The volume per atom and density in this table were calculated for 9 crystals that contain copper with PBEsol+D3(BJ)+ATM. The calculations were run in GPAW. The mean atomic mass is included for comparison. It follows from the formula and was not calculated.

| crystal | structure | volume per atom (Å³) | density (g/cm³) | mean atomic mass (u) |
|---|---|---|---|---|
| Al3Cu | P4/mmm | 14.27 | 4.2 | 36.1 |
| Al3Cu | Cu3Au type | 14.30 | 4.2 | 36.1 |
| Al2Cu | P4/mmm | 15.48 | 4.2 | 39.2 |
| Al2Cu | I4/mcm | 14.02 | 4.6 | 39.2 |
| Al3Cu2 | P-3m1 | 14.15 | 4.9 | 41.6 |
| Cu3Ge | P-6m2 | 12.46 | 8.8 | 65.8 |
| Cu3Pd | Cu3Au type | 11.98 | 10.3 | 74.3 |
| CuPd | Cmmm | 12.99 | 10.9 | 85.0 |
| CuAu | P4/mmm | 14.06 | 15.4 | 130.3 |

- In general, the density tends to be lower where the volume per atom is larger, though not in every case.
- For CuAu (volume per atom 14.06 Å³, density 15.4 g/cm³) and Cu3Ge (volume per atom 12.46 Å³, density 8.8 g/cm³), the tendency fails: the larger volume per atom belongs to CuAu, yet its density is higher.
- Although CuAu has the larger volume per atom, it is the denser of the two because its atoms are heavier on average, 130.3 u against 65.8 u for Cu3Ge. Density is the mean atomic mass divided by the volume per atom, so this difference in mass accounts for the result.
- At 15.48 Å³, the volume per atom of Al2Cu (P4/mmm) is the largest listed here. The smallest value, 11.98 Å³, is that of Cu3Pd.